**Calculated effective hole mass, formation energy and band gap for crystals of space group Pmm2 that contain sulfur**

PBE calculations in VASP gave the effective hole mass, formation energy and band gap listed here for 8 crystals of space group Pmm2 that contain sulfur. Mean atomic mass is fixed by the formula and is not a result of the calculations.

```
crystal,mean atomic mass (u),hole mass (mₑ),formation energy (eV/atom),band gap (eV)
MgZn3S4,44,0.44,-0.9507,2.269
Ba2Ti2SO5,48,1.04,-2.7081,1.288
Mg2Zn2TeS3,50,0.59,-0.9503,1.053
Hf3TiS8,70,0.42,-1.3974,0.771
ZrHf3S8,74,0.39,-1.3082,0.748
CsInSO,74,1.22,-1.0450,0.298
ZnCd3Te2SeS,96,0.15,-0.5231,0.454
Pb4Te2SeS,149,0.13,-0.4584,0.463
```

MgZn3S4 tops the table in band gap with 2.269 eV, while CsInSO is at the bottom with 0.298 eV. A higher mean atomic mass tends to go with a smaller band gap. Pb4Te2SeS goes against this: its mean atomic mass is higher than that of CsInSO (149 u against 74 u), yet its band gap is larger (0.463 eV against 0.298 eV). Crystals that contain zinc (3 in the table) average 1.259 eV in band gap, the rest 0.714 eV. As usual for PBE, the calculated band gaps are likely smaller than measured.